I ran PBEsol calculations in FLEUR for 15 crystals of space group P4/mmm that contain bromine. The table gives their band gaps. The crystal structures had been relaxed beforehand with PBE, a different method from the one used here. The mean atomic mass column comes straight from the formula, not from any calculation.

```
crystal     mean atomic mass (u)  band gap (eV)
Li2BrCl                    32.31           5.29
Cs2BrCl                    95.29           4.25
K2BrCl                     48.39           3.88
Na2BrCl                    40.33           2.93
Tl2BrCl                   131.03           1.93
CsPbBrCl2                  98.18           1.75
RbPbIBr2                  115.88           1.41
In2BrCl                    86.25           1.02
Cs2GePbBr6                102.51           1.00
LiAgBrCl                   57.54           0.91
CsSnBrCl2                  80.48           0.57
Ag2BrCl                    82.77           0.45
RbGeIBr2                   88.96           0.39
RbSnIBr2                   98.18           0.29
DyBi2BrO4                  90.55           0.00
```

Knowing the band gap of a crystal here tells you little about its mean atomic mass. The series RbGeIBr2 0.39 eV, RbSnIBr2 0.29 eV, RbPbIBr2 1.41 eV changes only one element, down the periodic table. The band gap is not monotonic here. The 10 crystals that contain chlorine have a mean band gap of 2.30 eV. The others average 0.62 eV. For band gap, Li2BrCl is at the top with 5.29 eV. DyBi2BrO4 is at the bottom with 0.00 eV. Measured band gaps are usually larger than those calculated with PBEsol.